Below we give the density, maximum zone-centre phonon frequency without LO shift, minimum optical phonon frequency and mean nearest-neighbour distance for 17 crystals of two elements, as calculated with SevenNet-l3i5 in SevenNet.

\begin{tabular}{lrrrrr}
\hline
crystal & structure & density (g/cm³) & max. phonon at Γ, no LO shift (cm⁻¹) & min. optical phonon at Γ (cm⁻¹) & mean nearest-neighbour distance (Å) \\
\hline
Ge7C & P-43m & 5.1 & 504.4 & 68.5 & 2.24 \\
Ta2Br & C2/m & 12.5 & 159.8 & 41.8 & 2.77 \\
FeSe2 & Pnnm & 7.1 & 312.9 & 121.6 & 2.37 \\
Na3As & P6\_3/mmc & 2.3 & 191.8 & 58.1 & 2.97 \\
GaRu3 & P6\_3/mmc & 11.0 & 223.1 & 42.1 & 2.66 \\
Cu3Ru2 & R-3m & 10.0 & 248.7 & 43.9 & 2.59 \\
ScAl3 & Cu3Au type & 3.0 & 268.5 & 184.8 & 2.91 \\
Al3Co & P4\_2/mnm & 3.8 & 426.6 & 33.3 & 2.35 \\
HfS2 & I4\_1/amd & 5.6 & 322.0 & 50.6 & 2.53 \\
Cu7Ir & P4/mmm & 10.7 & 241.0 & 95.0 & 2.57 \\
PtMo & Pmma & 15.6 & 191.8 & 48.1 & 2.75 \\
CoCu3 & Fm-3m & 9.0 & 247.4 & 168.3 & 2.46 \\
Ni2Ge3 & P-3m1 & 7.6 & 212.8 & 68.5 & 2.49 \\
LaAu & Cmcm & 9.9 & 101.1 & 36.9 & 3.17 \\
Nb3N2 & R-3m & 8.0 & 570.2 & -38.0 & 2.20 \\
Cu3Ru5 & Im-3m & 10.8 & 231.8 & -96.5 & 2.59 \\
WO3 & ReO3 type & 6.7 & 587.3 & -107.1 & 1.93 \\
\hline
\end{tabular}

A larger mean nearest-neighbour distance mostly goes with a lower maximum zone-centre phonon frequency without LO shift in this set. Compared with Ni2Ge3, ScAl3 has a larger mean nearest-neighbour distance (2.91 Å against 2.49 Å), yet a higher maximum zone-centre phonon frequency without LO shift (268.5 cm⁻¹ against 212.8 cm⁻¹), contrary to the trend. The largest mean nearest-neighbour distance belongs to LaAu (3.17 Å) and the smallest mean nearest-neighbour distance to WO3 (1.93 Å). Where the table gives a negative phonon frequency, the frequency is imaginary, and the structure is not stable in this form.